Crystals that contain zinc: formation energy, density, volume per atom and Debye temperature

Below are the formation energy, density, volume per atom and Debye temperature of 10 crystals that contain zinc. None of these numbers are measured. They come from MACE-MPA-0 calculations done in MACE.

| crystal | structure | formation energy (eV/atom) | density (g/cm³) | volume per atom (Å³) | elastic Debye temperature (K) |
|---|---|---|---|---|---|
| MgZn3O4 | Pm-3m | -1.7897 | 5.86 | 10.1 | 555 |
| MgZnSnO4 | Pmma | -2.0305 | 5.37 | 12.0 | 463 |
| Zn5CuO6 | Cm | -1.3824 | 5.45 | 12.4 | 361 |
| Mn2ZnAl | P4/mmm | -0.1461 | 6.28 | 13.4 | 477 |
| MgZnCdO3 | P1 | -1.8019 | 5.03 | 13.8 | 344 |
| VZn3 | Cu3Au type | -0.0318 | 7.30 | 14.0 | 412 |
| LiZnGa2 | P2/m | -0.1602 | 5.49 | 16.0 | 203 |
| Ca2ZnCdO4 | P-42m | -2.1250 | 4.11 | 16.3 | 303 |
| Sr3CaZn2N4 | Amm2 | -0.6268 | 4.35 | 18.7 | 347 |
| Mg3Zn2CdSe6 | P31m | -0.9739 | 4.12 | 26.5 | 238 |

At the top end of the Debye temperature column sits MgZn3O4 with 555 K. At the bottom end sits LiZnGa2 with 203 K. Crystals with a larger volume per atom tend to have a lower Debye temperature, though this is a tendency rather than a strict rule. An example that does not fit is Sr3CaZn2N4 against LiZnGa2: 18.7 Å³ against 16.0 Å³ in volume per atom, but 347 K against 203 K in Debye temperature, so the Debye temperature of Sr3CaZn2N4 is higher.